Lattice parameter b and mean nearest-neighbour distance of crystals of space group Pm that contain nitrogen

Here are 16 crystals of space group Pm that contain nitrogen, each with its lattice parameter b and mean nearest-neighbour distance as calculated with PET-MAD-S 1.6+D3(BJ) in UPET 0.3.1.

```
crystal	b (Å)	mean nearest-neighbour distance (Å)
Si4GeSnN8	3.005	1.76
Y3Sc2InN6	3.337	2.30
GeSn5N8	3.370	1.98
ScAl3N4	3.191	1.90
YAl3N4	3.255	1.91
Hf2Si3GeN8	3.074	1.79
Si3GeSn2N8	3.082	1.80
ZrSi4GeN8	3.004	1.75
YSc4AlN6	3.155	2.17
Y3AlGa3InN8	3.448	2.00
Si3Ge3N8	2.980	1.75
SiGe4SnN8	3.094	1.82
HfSi5N8	2.978	1.74
HfSi3Ge2N8	3.034	1.77
GaAl3N4	3.116	1.89
HfSi3GeSnN8	3.084	1.79
```

Ordering the crystals by rising mean nearest-neighbour distance puts them roughly in order of rising lattice parameter b too. Y3Sc2InN6 and Y3AlGa3InN8 go against this. Y3Sc2InN6 has the larger mean nearest-neighbour distance (2.30 Å against 2.00 Å), yet its lattice parameter b is smaller (3.337 Å against 3.448 Å). YSc4AlN6 and GeSn5N8 are another exception. YSc4AlN6 has the larger mean nearest-neighbour distance (2.17 Å against 1.98 Å), yet its lattice parameter b is smaller than that of GeSn5N8: 3.155 Å against 3.370 Å. Of all entries, Y3Sc2InN6 has the largest mean nearest-neighbour distance (2.30 Å) and HfSi5N8 the smallest mean nearest-neighbour distance (1.74 Å).